# Crystals that contain aluminium: density and volume per atom

Calculated values of density and volume per atom for 17 crystals that contain aluminium follow. Method: PBE. Program: VASP 6.6.1.

```
crystal	density (g/cm³)	volume per atom (Å³)
AlGa6InSb8 (F-43m)	5.162	30.84
AlIn3SbAsP2 (Pmm2)	4.701	27.82
AlGaIn2As4 (P3m1)	4.890	26.57
Al2In4As5N (Cm)	5.048	24.72
BaZrAl4SiGe3 (Pm)	4.438	21.79
CaAl2Si2 (P-3m1)	2.352	21.21
CaLiAlAu (F-43m)	5.942	18.93
Al8Ag2PtRu (C2)	6.012	16.75
Ti2TaNbAl4Ru8 (I4/mmm)	9.248	14.43
AlGa3AsN3 (P3m1)	5.178	14.15
YAl2In2N5 (Cm)	5.237	14.03
CaAlF5 (C2/c)	2.824	13.61
YAl3N4 (P3m1)	3.791	12.37
Nb3Al3N8 (R-3m)	5.087	11.00
Zn3Al2O6 (R3m)	4.804	10.88
YAl2BiO6 (R32)	6.931	10.73
Mn2AlO4 (I4_1/amd)	4.487	10.62
```

The volume per atom shows no clear dependence on the density in these data. The density of a crystal is its mean atomic mass over its volume per atom. For mass in u and volume in Å³, the factor 1.6605 converts the ratio to g/cm³. The largest volume per atom belongs to AlGa6InSb8 (30.84 Å³), the smallest volume per atom to Mn2AlO4 (10.62 Å³). Averaged over the 5 crystals that contain indium, the volume per atom is 24.80 Å³. Over the others it is 14.71 Å³. For AlGa6InSb8 the density is 5.162 g/cm³ and the volume per atom is 30.84 Å³. For AlGa3AsN3 they are 5.178 g/cm³ and 14.15 Å³, so only the volume per atom differs clearly.